### Films with (001) faces: work function and net spin moment per atom

Calculations with r2SCAN in the unnamed plane-wave code give the work function and net spin moment per atom shown here. The set holds 8 films with (001) faces. The structures were relaxed beforehand with PBEsol, a different method.

| crystal | crystal structure | film | work function (eV) | net moment per atom (μB) |
|---|---|---|---|---|
| HfVO4(001) | P2_1 | 14.9 Å | 2.897 | 0.167 |
| FeCo(001) | – | 8 Å, Fe at the surface | 4.921 | 2.321 |
| VInO3(001) | Pnma | 10.4 Å | 4.149 | 0.300 |
| CoCu3(001) | C2/c | 7.0 Å | 4.543 | 0.461 |
| MnSe2(001) | Pa-3 | 5.8 Å | 4.806 | 1.041 |
| FeOsMoB4(001) | – | 12 Å, Os at the surface | 5.233 | 0.102 |
| EuO(001) | rock salt | 9.9 Å | 2.210 | 3.497 |
| Mn2Fe3(001) | Fmmm | 9.9 Å | 5.020 | 1.921 |

At the top of the range is FeOsMoB4(001), with the largest work function: 5.233 eV. At the bottom is EuO(001), with 2.210 eV. Work function and net spin moment per atom do not follow each other in any clear way in this set. Split the table in two. The 3 crystals that contain oxygen average 3.085 eV in work function, the others 4.905 eV.